We report the distance to the site's neighbours and change in volume per atom of 7 point defects in crystals that contain aluminium. The values were obtained from PET-OMat-S+D3(BJ) calculations in UPET.

```
crystal      crystal structure                                                               defect  mean distance to neighbours (Å)  change in volume (%)
InAlN2                  Pmc2_1  Ge-doped, +0.8% biaxial strain in the (001) plane, cell of 32 atoms                           1.9400                  −1.0
Al2Se3                      Cc                                           As-doped, cell of 30 atoms                           2.3888                  −0.1
Al2SeS                   P-6m2                                           As-doped, cell of 72 atoms                           2.4158                   0.3
AlInP2                     R3m                                           Cd-doped, cell of 52 atoms                           2.5102                   0.0
Al3Ga5Se4S4               P3m1                                           Sb-doped, cell of 48 atoms                           2.6031                   1.7
Al2Ga2InAs5                R3m                                                             16.7% Sn                           2.6389                   1.9
AlSb                      Pa-3                                           Cd-doped, cell of 32 atoms                           2.8034                   0.7
```

There is a tendency for the change in volume per atom to be larger where the distance to the site's neighbours is larger. A departure from this pattern appears for Cd-doped AlInP2 and As-doped Al2SeS. The distance to the site's neighbours is larger for Cd-doped AlInP2 (2.5102 Å) than for As-doped Al2SeS (2.4158 Å), yet the change in volume per atom is smaller for Cd-doped AlInP2 (0.0 %) than for As-doped Al2SeS (0.3 %). Al2Ga2InAs5 with 16.7% Sn shows the largest change in volume per atom, 1.9 %. At the other end, Ge-doped InAlN2 has the smallest change in volume per atom, −1.0 %.